# Table of change in volume per atom, distance to the site's neighbours and maximum gap near the Fermi level for point defects in crystals that contain tungsten

Using r2SCAN+D3(BJ) in the unnamed code, we calculate the change in volume per atom, distance to the site's neighbours and maximum gap near the Fermi level for each of 10 point defects in crystals that contain tungsten. The table shows the values.

```
crystal	crystal structure	defect	change in volume (%)	mean distance to neighbours (Å)	max. gap near the Fermi level (eV)
WTeSe	P-6m2	Nb-doped, cell of 24 atoms	1.186	2.7605	0.3
WMoSe2S2	Cm	Sb-doped, cell of 36 atoms	1.162	2.7120	0.8
WSeS	C2/m	Te-doped, cell of 24 atoms	1.861	2.7059	1.1
WMoTe2Se2	P3m1	Nb-doped, cell of 24 atoms	0.472	2.6616	0.3
WSe2	P6_3/mmc	Ir-doped, cell of 24 atoms	0.543	2.5651	0.2
WS2	R3m	Se-doped, cell of 36 atoms	0.704	2.5239	1.1
W3MoS8	Pmm2	As-doped, cell of 24 atoms	-0.076	2.5198	0.7
W2Se3S	P3m1	Mo-doped, cell of 24 atoms	0.071	2.4757	1.0
W4Te3S5	Cm	V-doped, cell of 24 atoms	-0.902	2.4249	0.6
ZnWO4	P2/c	Ga-doped, cell of 24 atoms	-1.041	2.0124	3.3
```

- Crystals with a larger change in volume per atom mostly have a larger distance to the site's neighbours as well.
- The tendency does not hold for Se-doped WS2 and Nb-doped WMoTe2Se2. Although Se-doped WS2 has the larger change in volume per atom of the two, 0.704 % against 0.472 %, its distance to the site's neighbours of 2.5239 Å is smaller than the 2.6616 Å of Nb-doped WMoTe2Se2.
- Te-doped WSeS has the largest change in volume per atom in the table, 1.861 %, and Ga-doped ZnWO4 has the smallest change in volume per atom, -1.041 %.